**The Fermi velocities of crystals of space group R-3m**

Calculations with PBE+D3(BJ) in VASP gave Fermi velocities for 11 crystals of space group R-3m. The results are listed below. The mean atomic mass is not a calculated result. It follows directly from the formula.

```
crystal  mean atomic mass (u)  mean Fermi velocity (×10⁵ m/s)
ScCl                       40                            0.93
NbO2                       42                            2.65
TaO2                       71                            3.12
HgBiO2                    110                            3.29
NbS2                       52                            4.58
NbSe2                      84                            4.74
TaTe2                     145                            5.02
SrGaCu2                    71                            6.29
Zn2N                       48                            6.90
AlSb                       74                           11.13
S                          32                           14.97
```

Which crystal has the highest Fermi velocity? It is S, at 14.97 ×10⁵ m/s. The lowest belongs to ScCl, at 0.93 ×10⁵ m/s. In this table, knowing the Fermi velocity of a crystal tells you little about its mean atomic mass. The two are not clearly linked. Take the series NbO2 2.65 ×10⁵ m/s, NbS2 4.58 ×10⁵ m/s, NbSe2 4.74 ×10⁵ m/s. One element is swapped for the next one down its group. Each swap raises the Fermi velocity. Split the table in two. The 3 crystals that contain oxygen have a mean Fermi velocity of 3.02 ×10⁵ m/s. The others have a mean of 6.82 ×10⁵ m/s.